The workflow computed minimum direct gaps for 13 crystals that contain lithium. It used PBEsol as the method and GPAW 26.7.0 as the program. The results are collected in the following table. The crystal structures were relaxed beforehand with PBE. Unlike the other values, the mean atomic mass requires no calculation. The formula determines it.

```
crystal     structure  minimum direct gap (eV)  mean atomic mass (u)
LiMgP           P-62m                      0.5                 20.74
LiRhO2          Fd-3m                      1.2                 35.46
LiBeP          P4/nmm                      1.5                 15.64
LiAsO2           R-3m                      1.5                 28.46
LiInSe2        Pna2_1                      1.6                 69.93
Li3VTe4O12         P1                      2.0                 38.71
Li2AgF3          C2/m                      2.0                 29.79
Li2AgBr3         C2/m                      2.6                 60.24
LiTaO3           R-3c                      3.2                 47.18
LiNbO3           Cmcm                      3.4                 29.57
Li3VO4         Pmn2_1                      4.0                 16.97
Li3AsO4          Pnma                      4.1                 19.97
NaLiAs2F12       R-3m                      4.6                 25.48
```

The minimum direct gap does not follow the mean atomic mass in any clear way here. Consider the 3 crystals that contain arsenic. Their minimum direct gap averages 3.4 eV. The remaining crystals average 2.2 eV. The minimum direct gap ranges from 0.5 eV for LiMgP to 4.6 eV for NaLiAs2F12.